## The maximum shift of a host atom and outward shift of the neighbours of point defects in crystals that contain titanium from calculation

I calculated the maximum shift of a host atom and outward shift of the neighbours of 12 point defects in crystals that contain titanium with SevenNet-l3i5, using SevenNet, and collect the results in the table below.

| crystal | crystal structure | defect | max. shift of a host atom (Å) | mean outward shift of neighbours (Å) |
|---|---|---|---|---|
| BaSrTi2O6 | P4mm | Ti vacancy (6-fold site), cell of 29 atoms | 0.36 | 0.173 |
| Ti3GeO8 | Immm | O vacancy (site 1 of 3), cell of 35 atoms | 0.33 | 0.302 |
| Ti3WO8 | Cmmm | O vacancy (site 1 of 3), cell of 23 atoms | 0.30 | 0.161 |
| HfTi3O8 | Pm | O vacancy (site 2 of 8), cell of 23 atoms | 0.21 | 0.073 |
| ZrTi2N3 | I4/mmm | Ti vacancy, cell of 29 atoms | 0.20 | 0.124 |
| BaTiO3 | P4mm | Ba vacancy, −2.4% biaxial strain in the (001) plane, cell of 29 atoms | 0.18 | 0.053 |
| Ba2SrTi3O9 | P4mm | Ba vacancy (site 2 of 2), cell of 29 atoms | 0.17 | 0.016 |
| TiGa3N4 | Pm-3m | N vacancy (next to 4 Ga and 2 Ti), cell of 31 atoms | 0.15 | -0.081 |
| ZrHfTi2O8 | C222 | Hf-on-Ti antisite, cell of 36 atoms | 0.12 | 0.078 |
| Ti3MnO8 | P6_3mc | Mn-on-Ti antisite, cell of 24 atoms | 0.06 | -0.013 |
| Zr2HfTiO8 | I-4 | Hf-on-Zr antisite (8-fold site), cell of 24 atoms | 0.03 | -0.022 |
| Ti4CN3 | Cmmm | C-on-N antisite (site 1 of 2), cell of 32 atoms | 0.02 | -0.006 |

- Crystals with a larger outward shift of the neighbours tend to have a larger maximum shift of a host atom as well, although the trend is not strict.
- An exception is the C-on-N antisite in Ti4CN3: its outward shift of the neighbours of -0.006 Å is larger than that of the N vacancy in TiGa3N4 (-0.081 Å), but its maximum shift of a host atom is smaller, 0.02 Å compared with 0.15 Å.
- The comparison of the Hf-on-Ti antisite in ZrHfTi2O8 with the Ba vacancy in BaTiO3 runs against the tendency too: the outward shift of the neighbours is larger for the Hf-on-Ti antisite in ZrHfTi2O8 (0.078 Å) than for the Ba vacancy in BaTiO3 (0.053 Å), but the maximum shift of a host atom of the Hf-on-Ti antisite in ZrHfTi2O8 (0.12 Å) is smaller than the 0.18 Å I calculate for the Ba vacancy in BaTiO3.
- The calculated maximum shift of a host atom is smallest for the C-on-N antisite in Ti4CN3, with 0.02 Å, and largest for the Ti vacancy in BaSrTi2O6, with 0.36 Å.